This table gives calculated values of the longitudinal speed of sound and volume per atom for 8 crystals of space group Cmmm. The calculations used PET-OMat-S as implemented in UPET 0.3.1.

| crystal | longitudinal speed of sound (km/s) | volume per atom (Å³) |
|---|---|---|
| MnFe2Co3 | 5.9 | 11.654 |
| MnFe2Ni9 | 5.9 | 11.107 |
| MnNi7 | 5.8 | 11.019 |
| VSnS4 | 5.6 | 21.018 |
| NiPtRu2 | 5.5 | 13.626 |
| CrCu5 | 4.8 | 12.292 |
| TaW | 4.3 | 17.073 |
| AlIn3Pt2 | 3.6 | 21.349 |

The volume per atom ranges from 11.019 Å³ for MnNi7 to 21.349 Å³ for AlIn3Pt2. The longitudinal speed of sound and the volume per atom broadly move in opposite directions: where the longitudinal speed of sound is higher, the volume per atom is mostly smaller. VSnS4 and CrCu5 go against this tendency. The longitudinal speed of sound of VSnS4 is higher (5.6 km/s against 4.8 km/s), while its volume per atom is larger: 21.018 Å³ against 12.292 Å³. A mean volume per atom of 11.260 Å³ is found for the 3 crystals that contain manganese, against 17.072 Å³ for all other entries.